Here are 15 point defects in crystals that contain carbon, each with its density of states near the Fermi level and substitution energy. The numbers come from calculations with PBEsol, run in VASP.

| crystal | crystal structure | defect | DOS within 0.4 eV of the Fermi level (states/eV per atom) | substitution energy (eV) |
|---|---|---|---|---|
| Ti4CN | I-4m2 | O-doped, cell of 30 atoms | 0.564 | -1.667 |
| TaCr3CN3 | P3m1 | Si-doped, cell of 32 atoms | 0.496 | 2.483 |
| TiCrC2 | R-3m | W-doped, cell of 28 atoms | 0.493 | -0.331 |
| NbAlWC | P6_3mc | Cd-doped, cell of 32 atoms | 0.422 | 0.936 |
| Zr5Al2C3 | R-3m | B-doped, cell of 30 atoms | 0.400 | 1.302 |
| ZrTiSeC | R3m | Te-doped, cell of 28 atoms | 0.385 | 1.543 |
| Nb2PC | P6_3/mmc | N-doped, cell of 32 atoms | 0.357 | -0.749 |
| HfTa2C3 | I4/mmm | Mn-doped, cell of 30 atoms | 0.332 | 3.402 |
| HfNb2CN2 | P-3m1 | O-doped, cell of 24 atoms | 0.299 | -2.613 |
| Hf4CN3 | Pm-3m | Ti-doped, cell of 32 atoms | 0.288 | 0.383 |
| CaB3C3 | R3m | Y-doped, cell of 28 atoms | 0.281 | -0.834 |
| Zn2C | rutile | Co-doped, cell of 24 atoms | 0.202 | 0.301 |
| Si5GeSnC5 | P3m1 | Sb-doped, cell of 36 atoms | 0.188 | 3.318 |
| Ga2CO | R3m | N-doped, cell of 28 atoms | 0.119 | 1.876 |
| GeSn2C | Pmn2_1 | B-doped, cell of 32 atoms | 0.087 | -1.228 |

Of all the crystals here, O-doped Ti4CN has the highest density of states near the Fermi level, at 0.564 states/eV per atom. B-doped GeSn2C has the lowest, at 0.087 states/eV per atom. Sorting the crystals by density of states near the Fermi level does not sort them by substitution energy in any recognisable way.